I ran LDA calculations in Quantum ESPRESSO for 20 crystals that contain germanium. The table gives their band gaps. The geometries come from an earlier relaxation with rVV10. That is not the method behind the values here. The mean atomic mass is simply taken from the composition.

| crystal | structure | band gap (eV) | mean atomic mass (u) |
|---|---|---|---|
| ScGe2SbSe5 | P3m1 | 0.586 | 78.5 |
| Ge4SeS3 | R3m | 0.459 | 58.2 |
| HgGeSe2 | P-6m2 | 0.000 | 107.8 |
| CdGe2Br6 | P-3m1 | 1.996 | 81.9 |
| GeSe | R3m | 0.479 | 75.8 |
| CdGe2I6 | P-3m1 | 1.743 | 113.2 |
| CdGeSe2 | P-6m2 | 0.000 | 85.7 |
| Ge4Se3S | R3m | 0.393 | 69.9 |
| V2Ge2Te5 | P-3m1 | 0.000 | 98.3 |
| PtGeSe2S2 | P2/m | 0.195 | 81.6 |
| Ge5C7 | P3m1 | 0.000 | 37.3 |
| HgGe2Br6 | P-3m1 | 1.614 | 91.7 |
| GeSnO2 | P4mm | 0.923 | 55.8 |
| GeS | R3m | 0.565 | 52.3 |
| ScGeSnSbSe5 | P3m1 | 0.489 | 83.7 |
| ScGe2SbTe5 | P3m1 | 0.418 | 105.6 |
| Sc2Ge2Te5 | P-3m1 | 0.659 | 97.0 |
| Ge2SeS | Pm | 0.309 | 64.1 |
| Ge2SeS | Pmn2_1 | 0.948 | 64.1 |
| GeSb2Te2Se2 | R3m | 0.300 | 104.2 |

Knowing the mean atomic mass of a crystal here tells you little about its band gap. Split the table by whether the crystals contain cadmium. The 3 that do average 1.246 eV in band gap, the others 0.490 eV. CdGe2Br6 has a mean atomic mass of 81.9 u and PtGeSe2S2 one of 81.6 u, nearly the same. The band gap is 1.996 eV for CdGe2Br6 but 0.195 eV for PtGeSe2S2.

Band gaps calculated with LDA are usually smaller than measured ones.